### A look at net spin moment per atom and formation energy in crystals of space group Cmmm

None of the values below were measured. The net spin moment per atom and formation energy of these 12 crystals of space group Cmmm were calculated with PBEsol in GPAW 26.7.0.

| crystal | net moment per atom (μB) | formation energy (eV/atom) |
|---|---|---|
| NbMnO4 | 0.67 | −2.24 |
| MnAl4NiRu2 | 0.26 | −0.55 |
| Co2NiPt3 | 0.93 | −0.08 |
| ZnCu3F8 | 0.25 | −1.65 |
| MnAg3 | 1.01 | 0.24 |
| InFe2 | 0.00 | 0.25 |
| Mn2Ni9Pt | 0.93 | −0.05 |
| VWO4 | 0.27 | −2.19 |
| HfVSe4 | 0.18 | −0.81 |
| Ni3Cu | 0.34 | 0.03 |
| MnAu3 | 1.06 | 0.08 |
| TiMnO4 | 0.50 | −2.37 |

MnAu3 tops the list for net spin moment per atom with 1.06 μB, while InFe2 comes last with 0.00 μB. In this table, net spin moment per atom and formation energy show no clear relation to each other.